# Density and volume per atom of selected crystals that contain iodine

Using SevenNet at the SevenNet-0+D3(BJ) level, the density and volume per atom were obtained for 11 crystals that contain iodine. They are listed below. Unlike the other columns, the mean atomic mass comes directly from the formula.

```
crystal	structure	density (g/cm³)	volume per atom (Å³)	mean atomic mass (u)
Bi2S2ICl	Pmn2_1	6.512	27.39	107.4
BiI3	R-3	5.857	41.80	147.4
ZnHgI4	P-4m2	5.663	37.80	128.9
RbAuI3	C2/m	5.569	39.54	132.6
Rb2PtI6	Fm-3m	5.468	38.04	125.3
LaYGeI2	R3m	5.249	35.07	110.8
Cs2HfI6	Fm-3m	5.165	43.07	134.0
SbI3	R-3	5.144	40.55	125.6
LiI	rock salt	4.411	25.19	66.9
Sc2I3Br3	R3	4.285	34.41	88.8
RbI	CsCl type	4.224	41.74	106.2
```

There is a general tendency for the volume per atom to increase with the mean atomic mass. The tendency does not hold for ZnHgI4 and RbI. Although ZnHgI4 has the higher mean atomic mass of the two (128.9 u, 106.2 u), its volume per atom of 37.80 Å³ is smaller than the 41.74 Å³ of RbI.

The extremes of volume per atom are Cs2HfI6 with 43.07 Å³ and LiI with 25.19 Å³. The mean atomic mass hardly differs between Bi2S2ICl and RbI (107.4 u, 106.2 u), while the volume per atom does: 27.39 Å³ against 41.74 Å³.